Calculated distance to the site's neighbours and change in volume per atom (method PBEsol, code VASP) are tabulated for 12 point defects in crystals that contain titanium.

```json
[
  {"crystal": "Ti2Ga2GeSn", "crystal structure": "P4mm", "defect": "Cd-doped, cell of 24 atoms", "mean distance to neighbours (Å)": 2.817, "change in volume (%)": -0.72},
  {"crystal": "TiMoP", "crystal structure": "Pmn2_1", "defect": "25% W", "mean distance to neighbours (Å)": 2.644, "change in volume (%)": -0.03},
  {"crystal": "TiNbAl2Ru4", "crystal structure": "P4/mmm", "defect": "Ga-doped, cell of 32 atoms", "mean distance to neighbours (Å)": 2.630, "change in volume (%)": 0.05},
  {"crystal": "Ti4CN3", "crystal structure": "Pmmm", "defect": "16.7% O", "mean distance to neighbours (Å)": 2.196, "change in volume (%)": 0.59},
  {"crystal": "Ti7TaSi8", "crystal structure": "Pmmm", "defect": "Nb-doped, cell of 32 atoms", "mean distance to neighbours (Å)": 2.752, "change in volume (%)": 0.59},
  {"crystal": "Ti2Mo5", "crystal structure": "Fmmm", "defect": "5% Ta", "mean distance to neighbours (Å)": 2.754, "change in volume (%)": 0.62},
  {"crystal": "TiMn2", "crystal structure": "P6_3/mmc", "defect": "12.5% Cr", "mean distance to neighbours (Å)": 2.381, "change in volume (%)": 0.86},
  {"crystal": "Zr2TiPtSi4", "crystal structure": "Pm", "defect": "6.25% As, −2% biaxial strain in the (001) plane", "mean distance to neighbours (Å)": 2.786, "change in volume (%)": 1.10},
  {"crystal": "TiTaC2", "crystal structure": "R-3m", "defect": "Zr-doped, cell of 28 atoms", "mean distance to neighbours (Å)": 2.247, "change in volume (%)": 1.96},
  {"crystal": "PbTiO3", "crystal structure": "P4mm", "defect": "Cl-doped, cell of 30 atoms", "mean distance to neighbours (Å)": 2.400, "change in volume (%)": 6.78},
  {"crystal": "TiO2", "crystal structure": "rutile", "defect": "25% In", "mean distance to neighbours (Å)": 2.130, "change in volume (%)": 7.00},
  {"crystal": "Ti3PdSi4", "crystal structure": "Pm", "defect": "12.5% Bi", "mean distance to neighbours (Å)": 2.864, "change in volume (%)": 7.28}
]
```

The distance to the site's neighbours ranges from 2.130 Å for TiO2 with 25% In to 2.864 Å for Ti3PdSi4 with 12.5% Bi. Distance to the site's neighbours and change in volume per atom show no consistent trend with respect to each other here. Splitting the table into the 3 crystals that contain silicon and the rest gives mean distances to the site's neighbours of 2.801 Å and 2.467 Å. TiMn2 with 12.5% Cr and Cl-doped PbTiO3 are close in distance to the site's neighbours, at 2.381 Å and 2.400 Å, yet their change in volume per atom differs markedly, 0.86 % for TiMn2 with 12.5% Cr and 6.78 % for Cl-doped PbTiO3.